We calculated the density, lattice parameter c and maximum zone-centre phonon frequency without LO shift of 6 crystals of space group P-62m that contain silicon with PBEsol, using the unnamed code. The table shows the results. The column for mean atomic mass follows from the formula of each crystal and does not depend on the calculations.

| crystal | mean atomic mass (u) | density (g/cm³) | c (Å) | max. phonon at Γ, no LO shift (cm⁻¹) |
|---|---|---|---|---|
| HfIrSi | 132.9 | 14.292 | 3.9235 | 402.9 |
| RuWSi | 104.3 | 12.537 | 3.8339 | 450.3 |
| TaPdSi | 105.2 | 11.803 | 3.7870 | 390.0 |
| HfMoSi | 100.8 | 10.380 | 3.4271 | 415.3 |
| Ti3Ta3SiGe2 | 95.5 | 10.072 | 3.5602 | 497.0 |
| NbMoSi | 72.3 | 7.944 | 3.3097 | 466.2 |

HfIrSi has the largest lattice parameter c in the table, 3.9235 Å, and NbMoSi has the smallest, 3.3097 Å. Crystals with a higher density mostly have a larger lattice parameter c as well. HfMoSi goes against this tendency: its density is higher than that of Ti3Ta3SiGe2 (10.380 g/cm³ against 10.072 g/cm³), yet its lattice parameter c is smaller (3.4271 Å against 3.5602 Å).